Calculated mean nearest-neighbour distance, shear modulus, bulk modulus and Poisson's ratio of crystals that contain cadmium

For 8 crystals that contain cadmium, the table gives the mean nearest-neighbour distance, shear modulus, bulk modulus and Poisson's ratio obtained from r2SCAN+D4 calculations in VASP.

```
crystal      structure  mean nearest-neighbour distance (Å)  shear modulus (GPa)  bulk modulus (GPa)  Poisson's ratio
Cd2SeS          P4/mmm                                 2.78                   37               78.63            0.295
CdS          rock salt                                 2.72                   37               85.79            0.311
CaCd         CsCl type                                 3.29                   22               36.06            0.248
Mg3CdTe3S         Pmm2                                 2.63                   15               43.44            0.342
KCdSb           P4/nmm                                 3.17                   14               26.54            0.276
MgCdHg2Te3S         Pm                                 2.66                   14               43.81            0.358
CdHg3Te3S         Pmm2                                 2.70                   13               44.89            0.368
CsCdSb          P4/nmm                                 3.25                   10               20.69            0.295
```

Taken over the whole table, a lower Poisson's ratio is mostly found together with a larger mean nearest-neighbour distance. Compare CdHg3Te3S and Mg3CdTe3S. Although the mean nearest-neighbour distance of CdHg3Te3S is larger (2.70 Å against 2.63 Å), its Poisson's ratio (0.368) is higher than the 0.342 of Mg3CdTe3S. The highest Poisson's ratio in the table belongs to CdHg3Te3S (0.368), the lowest to CaCd (0.248). Of the entries, 3 contain tellurium, and their mean Poisson's ratio is 0.356, compared with 0.285 for the remaining crystals.